## Crystals that contain strontium: band gap, volume per atom and maximum zone-centre phonon frequency without LO shift

Band gap, volume per atom and maximum zone-centre phonon frequency without LO shift were calculated for 7 crystals that contain strontium with rev-vdW-DF2 in VASP 6.6.1 and are collected below.

```
crystal  structure  band gap (eV)  volume per atom (Å³)  max. phonon at Γ, no LO shift (cm⁻¹)
SrBr2       rutile           4.26                  38.8                                   148
SrO         P4/nmm           3.20                  16.7                                   375
Sr2MgS3      P-3m1           2.41                  23.7                                   311
SrMgI4        R-3m           1.70                  38.2                                   282
SrSnO2        P4mm           1.09                  16.9                                   363
SrSnCO        P3m1           0.25                  19.0                                   502
SrGa2       P6/mmm           0.00                  25.5                                   221
```

Range of volume per atom: from 16.7 Å³ for SrO to 38.8 Å³ for SrBr2. In most rows a higher maximum zone-centre phonon frequency without LO shift goes with a smaller volume per atom. Counterexample: maximum zone-centre phonon frequency without LO shift of SrMgI4 is higher than that of SrGa2 (282 cm⁻¹, 221 cm⁻¹), yet the volume per atom of SrMgI4 is larger (38.2 Å³, 25.5 Å³). Crystals that contain oxygen: 3, mean volume per atom 17.5 Å³. All others: mean 31.6 Å³.